## Density of states near the Fermi level and degree of spin polarisation near the Fermi level across a set of crystals that contain lead

What follows is a table of 12 crystals that contain lead together with their density of states near the Fermi level and degree of spin polarisation near the Fermi level. The values are not measured but calculated, using PBEsol as implemented in Quantum ESPRESSO 7.5. The column of mean atomic masses is derived from the formulae and does not depend on the calculations.

| crystal | structure | mean atomic mass (u) | DOS within 0.2 eV of the Fermi level (states/eV per atom) | degree of spin polarisation (%) |
|---|---|---|---|---|
| Co3PbN | Pm-3m | 80 | 0.922 | 21.33 |
| CrSiPb | C2 | 96 | 0.746 | 13.44 |
| CoPb2N2 | I4/mmm | 100 | 0.719 | 41.70 |
| InRePb2O6 | Fm-3m | 81 | 0.345 | 86.71 |
| CrPb2 | P6_222 | 155 | 0.617 | 2.25 |
| TaFePb2O6 | P4/mmm | 75 | 0.295 | 47.33 |
| ZrTi2PbO6 | P4/mmm | 49 | 0.530 | 34.94 |
| VPb2 | P6_222 | 155 | 0.785 | 16.19 |
| CaMnPb | P4/nmm | 101 | 0.835 | 34.60 |
| BaRu2PbO6 | I-42m | 64 | 0.501 | 8.23 |
| FePbO3 | cubic perovskite | 62 | 0.295 | 3.91 |
| Mn4HgPb | P-6m2 | 105 | 0.867 | 15.37 |

The degrees of spin polarisation near the Fermi level range from 2.25 % for CrPb2 up to 86.71 % for InRePb2O6. If one sets the mean atomic mass against the degree of spin polarisation near the Fermi level, no consistent pattern emerges for these crystals.